The table lists maximum zone-centre phonon frequency without LO shift, minimum optical phonon frequency and Poisson's ratio for 8 crystals that contain antimony, all calculated at the PBEsol level with VASP.

```
crystal	structure	max. phonon at Γ, no LO shift (cm⁻¹)	min. optical phonon at Γ (cm⁻¹)	Poisson's ratio
Li2TaSbO6	R-3	849	-65	0.23
Al4SbP3	R3m	436	52	0.28
LiIn3Sb2Te2	P-4m2	331	33	0.31
LiMgPdSb	F-43m	328	100	0.35
RuSb2	Pnnm	249	89	0.24
Ga2SbAs	P-4m2	235	58	0.26
Ga3InSb4	P-43m	207	43	0.27
Sn2SbI	P-6m2	141	50	0.30
```

The minimum optical phonon frequency and the Poisson's ratio do not follow each other in any clear way here. Of all entries, LiMgPdSb has the highest Poisson's ratio (0.35) and Li2TaSbO6 the lowest (0.23).

In the phonon table, a negative frequency stands for an imaginary one. Any such entry means the structure is not stable in this form. Some of these crystals exist only on paper. Calculations like these cannot say which ones can be made.